Here are 9 crystals that contain aluminium with their volume per atom and density, calculated with AM05 using SIESTA 5.4.2. The mean atomic mass in the table is not a calculated result. It follows directly from the formula.

| crystal | structure | volume per atom (Å³) | mean atomic mass (u) | density (g/cm³) |
|---|---|---|---|---|
| Al2In3Sb5 | I-4m2 | 32.8 | 100.72 | 5.10 |
| Al2Ga3Sb5 | I-4m2 | 29.3 | 87.19 | 4.94 |
| AlGaO3 | Cm | 10.1 | 28.94 | 4.77 |
| GaAlN2 | P-4m2 | 11.0 | 31.18 | 4.71 |
| ScAl2InO6 | Cm | 11.6 | 30.97 | 4.43 |
| Al10NiMo | P312 | 14.8 | 35.37 | 3.96 |
| ScAlO3 | C2/m | 11.2 | 23.99 | 3.55 |
| CaAl2Ga2 | P-3m1 | 22.0 | 46.70 | 3.53 |
| AlBN2 | Pmc2_1 | 8.1 | 16.45 | 3.38 |

The largest volume per atom belongs to Al2In3Sb5 (32.8 Å³), while AlBN2 has the smallest (8.1 Å³). Where the mean atomic mass is higher, the volume per atom tends to be larger too. Compare AlGaO3 with ScAlO3. The mean atomic mass of AlGaO3 is higher (28.94 u against 23.99 u), and still its volume per atom of 10.1 Å³ is smaller than that of ScAlO3, which is 11.2 Å³. On average, the volume per atom is 11.0 Å³ for the 3 crystals that contain oxygen and 19.7 Å³ for the others.